Below: band gap and electron affinity for 6 films that contain nitrogen, as calculated with HSE06+D3(BJ) in VASP. The calculations started from structures already relaxed with PBEsol.

```
crystal,crystal structure,film,band gap (eV),electron affinity (eV)
InN(11-20),wurtzite,7.1 Å,1.276,4.62
Al2PN(11-20),R3m,10.3 Å,1.581,3.75
MgGeN2(11-20),P3m1,9.6 Å,1.973,3.65
GeSnN2(010),Ima2,11.5 Å,1.238,3.56
AlGaPN(11-20),P3m1,3.5 Å,3.551,2.75
AlN(10-10),wurtzite,10.8 Å,3.854,2.64
```

Crystals with a larger electron affinity mostly had a smaller band gap. Al2PN(11-20) and GeSnN2(010) were one exception. Although Al2PN(11-20) had the larger electron affinity (3.75 eV, against 3.56 eV for GeSnN2(010)), its band gap of 1.581 eV was larger than the 1.238 eV of GeSnN2(010).

For the 3 crystals that contain aluminium, the mean band gap came to 2.995 eV. For the remaining crystals it came to 1.496 eV. The largest band gap in the table was found for AlN(10-10), at 3.854 eV. The smallest band gap was that of GeSnN2(010), at 1.238 eV.